Calculations with SevenNet-0 in SevenNet 0.13.0 give the minimum optical phonon frequency, maximum zone-centre phonon frequency without LO shift and elastic constant C44 of 8 crystals of space group P3m1, collected in the table.

| crystal | min. optical phonon at Γ (cm⁻¹) | max. phonon at Γ, no LO shift (cm⁻¹) | C44 (GPa) |
|---|---|---|---|
| TiWC | 188.03 | 630.15 | 75 |
| AlInB2N4 | 87.20 | 1203.25 | 60 |
| AlCuIr | 73.78 | 381.31 | 39 |
| Zn3BeS4 | 60.21 | 575.11 | 29 |
| TiTaNb2Co8 | 55.11 | 320.64 | 34 |
| PdPtSbI | 42.05 | 146.12 | 15 |
| Si7Ge3Sn2 | 32.35 | 418.89 | 23 |
| Ge7Pb | 22.95 | 207.42 | 9 |

Crystals with a higher elastic constant C44 tend to have a higher minimum optical phonon frequency as well. The trend does not hold for TiTaNb2Co8 and Zn3BeS4. Although the elastic constant C44 of TiTaNb2Co8 is higher (34 GPa versus 29 GPa), its minimum optical phonon frequency, 55.11 cm⁻¹, is lower than that of Zn3BeS4, 60.21 cm⁻¹. The elastic constant C44 spans from 9 GPa for Ge7Pb to 75 GPa for TiWC.